### Calculated volume per atom and density for crystals of space group I-4m2

We ran MACE-MPA-0 calculations in MACE for 13 crystals of space group I-4m2. The table shows the resulting volume per atom and density. The mean atomic mass follows directly from each formula.

```
crystal     mean atomic mass (u)  volume per atom (Å³)  density (g/cm³)
YGa3Pt                      98.6                  18.3              8.9
CaCoNiSb2                   80.2                  20.2              6.6
SnBiSbTe4                  137.1                  35.1              6.5
CaCoNiAs2                   61.5                  16.6              6.2
In2CuBiSe2                 110.0                  29.7              6.2
Zr2SiPbO8                   45.5                  12.9              5.8
CoSbO4                      40.8                  12.6              5.4
CaCoNiP2                    43.9                  14.1              5.2
ZnCd2Se2S                   80.0                  26.7              5.0
ZrZnAgC2                    57.7                  19.2              5.0
Ga2InSbP2                   73.0                  25.7              4.7
Mg2CdO3                     34.8                  13.7              4.2
Si2Sn                       58.3                  25.0              3.9
```

Where the volume per atom is larger, the mean atomic mass is usually higher too. The tendency does not hold for Ga2InSbP2 compared with YGa3Pt. Ga2InSbP2 has the larger volume per atom, 25.7 Å³ against 18.3 Å³. Its mean atomic mass of 73.0 u is still lower than the 98.6 u of YGa3Pt. The volume per atom ranges from 12.6 Å³ for CoSbO4 to 35.1 Å³ for SnBiSbTe4. The 3 crystals that contain oxygen have a mean volume per atom of 13.1 Å³. The others average 23.1 Å³. Along CaCoNiP2 14.1 Å³, CaCoNiAs2 16.6 Å³, CaCoNiSb2 20.2 Å³, every step down the group gives a higher value of volume per atom.